Calculated minimum direct gaps for crystals of space group I-42m

This table holds calculated minimum direct gaps for 15 crystals of space group I-42m. The method was LAK, and the program VASP 6.6.1. Before these calculations, the structures were relaxed with PBEsol, which is not the method used here. The mean atomic mass in the table is not a result of the calculations. It follows directly from the chemical formula.

```
crystal     minimum direct gap (eV)  mean atomic mass (u)
LiAg2PS4                        2.3                    48
Rb3TaO8                         4.2                    47
ZnCu2GeSe4                      0.4                    73
TlAg2PS4                        2.2                    72
Zn2GaCuS4                       2.1                    49
SrTi2PbO6                       2.6                    49
NaLaTi2O6                       2.7                    35
K3TaO8                          4.2                    36
NaHf2BiO6                       3.0                    68
ZrHf3Se8                        1.2                   105
SrCaZr2O6                       4.5                    41
CaLi2SiO4                       6.8                    18
KAg2PS4                         2.2                    52
CaLi2PbO4                       2.2                    41
SrSn2PbO6                       3.0                    63
```

The largest minimum direct gap in the table is that of CaLi2SiO4, at 6.8 eV, and the smallest is that of ZnCu2GeSe4, at 0.4 eV. As a tendency, the crystals whose minimum direct gap is larger show a lower mean atomic mass.

Compared with CaLi2PbO4, NaHf2BiO6 has a larger minimum direct gap, 3.0 eV against 2.2 eV. Its mean atomic mass, however, is higher: 68 u against 41 u. Rb3TaO8 and NaLaTi2O6 form a further pair that does not follow the tendency. For Rb3TaO8 the minimum direct gap is 4.2 eV and for NaLaTi2O6 it is 2.7 eV, so the minimum direct gap of Rb3TaO8 is larger. The mean atomic mass of Rb3TaO8, 47 u, is still higher than that of NaLaTi2O6, 35 u.